## Crystals that contain indium: Poisson's ratio, shear modulus and longitudinal speed of sound

The table lists the Poisson's ratio, shear modulus and longitudinal speed of sound of 18 crystals that contain indium, calculated with PBEsol in the unnamed plane-wave code.

| crystal | structure | Poisson's ratio | shear modulus (GPa) | longitudinal speed of sound (km/s) |
|---|---|---|---|---|
| Ga3InAs2N2 | P3m1 | 0.314 | 37 | 4.8 |
| ZrInNi2 | P6_3/mmc | 0.329 | 59 | 5.2 |
| AlGaInSb2P | C222_1 | 0.273 | 30 | 4.5 |
| Y3Sc2InN6 | P3m1 | 0.236 | 118 | 7.6 |
| InNiSn | half-Heusler | 0.299 | 44 | 4.3 |
| CuInS2 | P-4m2 | 0.345 | 26 | 4.8 |
| InAgSe2 | R-3m | 0.383 | 19 | 3.7 |
| Sc3GaIn2N6 | C2/m | 0.272 | 108 | 7.4 |
| In3BN4 | P-43m | 0.300 | 80 | 6.4 |
| AlGa2In3As6 | P3m1 | 0.284 | 31 | 4.4 |
| GaIn2SbAs2 | I-4m2 | 0.292 | 26 | 4.0 |
| InCuO2 | R-3m | 0.374 | 37 | 5.4 |
| In3CoNi2 | Cmmm | 0.290 | 60 | 4.9 |
| Ga2In5N7 | R3m | 0.320 | 59 | 5.8 |
| Al2GaIn2As5 | R3m | 0.276 | 34 | 4.7 |
| AlInP2 | P3m1 | 0.290 | 37 | 5.8 |
| GaIn2Bi3 | Imm2 | 0.318 | 16 | 2.9 |
| In4Te5O | Cm | 0.266 | 11 | 2.5 |

The lowest shear modulus belongs to In4Te5O (11 GPa), the highest shear modulus to Y3Sc2InN6 (118 GPa). In most cases, a crystal with a higher shear modulus also shows a higher longitudinal speed of sound. Compare InNiSn with CuInS2: the shear modulus is 44 GPa for InNiSn and 26 GPa for CuInS2, while the longitudinal speed of sound is 4.3 km/s and 4.8 km/s. So the crystal with the higher shear modulus here has the lower longitudinal speed of sound. Crystals that contain nitrogen, 5 in this table, reach a mean shear modulus of 80 GPa, while the others average 33 GPa.